### Table of elastic constant C33 and mean nearest-neighbour distance for crystals that contain lithium

6 crystals that contain lithium with their elastic constant C33 and mean nearest-neighbour distance, calculated with GFN1-xTB in tblite. Unlike the other columns, mean atomic mass follows directly from the formula.

```
crystal	C33 (GPa)	mean atomic mass (u)	mean nearest-neighbour distance (Å)
LiZnC12 (P6/mmm)	31.6	15.46	1.64
LiCdC12 (P6/mmm)	31.8	18.82	1.65
LiHgC12 (P6/mmm)	27.1	25.12	1.67
LiW3S6 (P-3m1)	97.8	75.08	2.44
LiMo3S6 (P-3m1)	107.7	48.72	2.45
LiW6Se8 (R-3)	152.0	116.12	2.54
```

Elastic constant C33 ranges from 27.1 GPa for LiHgC12 to 152.0 GPa for LiW6Se8. Mean nearest-neighbour distance and elastic constant C33 tend to rise together in this table.

Against the trend, LiHgC12 has a larger mean nearest-neighbour distance than LiZnC12, 1.67 Å against 1.64 Å, while its elastic constant C33 of 27.1 GPa is lower than the 31.6 GPa of LiZnC12. Going down the group in LiZnC12 31.6 GPa, LiCdC12 31.8 GPa, LiHgC12 27.1 GPa, elastic constant C33 changes without a steady direction. 3 crystals contain carbon. Their mean elastic constant C33 is 30.2 GPa, that of the others 119.2 GPa.